The following table gives calculated values for the density, density of states near the Fermi level and lattice parameter a of 11 crystals with the hcp structure. All values come from rSCAN calculations performed in VASP.

```
crystal  density (g/cm³)  DOS within 0.2 eV of the Fermi level (states/eV per atom)  a (Å)
Au                 18.61                                                        0.3  2.888
Ru                 12.45                                                        0.8  2.705
Pd                 11.78                                                        2.2  2.740
Pb                 11.14                                                        0.5  3.475
Ag                 10.39                                                        0.3  2.884
Ni                  9.29                                                        1.6  2.443
Cu                  9.18                                                        0.3  2.521
Cd                  8.62                                                        0.2  2.994
Zn                  7.46                                                        0.2  2.597
Al                  2.79                                                        0.4  2.825
Mg                  1.80                                                        0.3  3.172
```

No clear relation between the lattice parameter a and the density of states near the Fermi level appears in this table.